Crystals of 5 elements: formation energy, band gap and volume per atom

Below are formation energy, band gap and volume per atom of 6 crystals of 5 elements, all computed with revPBE in GPAW 26.7.0. Such calculations say nothing about whether every one of these crystals can be made, and some have been described only on paper.

| crystal | formation energy (eV/atom) | band gap (eV) | volume per atom (Å³) |
|---|---|---|---|
| AlGaIn4As2P4 (Cm) | -0.325 | 0.445 | 25.9 |
| Ba2NaLiPd2H6 (P-3m1) | -0.373 | 1.328 | 16.2 |
| BaLaPbPO6 (F-43m) | -2.089 | 2.719 | 14.3 |
| NaLiMg2Pd2H6 (P-3m1) | -0.115 | 0.000 | 12.3 |
| AlGa2B3P3N3 (P31m) | -0.424 | 0.653 | 12.2 |
| Al2GaB3P3N3 (P31m) | -0.542 | 0.942 | 12.0 |

Crystals with a larger band gap mostly have a lower formation energy. Compare Ba2NaLiPd2H6 with AlGa2B3P3N3. With 1.328 eV, Ba2NaLiPd2H6 has the larger band gap (against 0.653 eV), yet its formation energy of -0.373 eV/atom is higher than the -0.424 eV/atom of AlGa2B3P3N3. Band gap ranges from 0.000 eV for NaLiMg2Pd2H6 to 2.719 eV for BaLaPbPO6.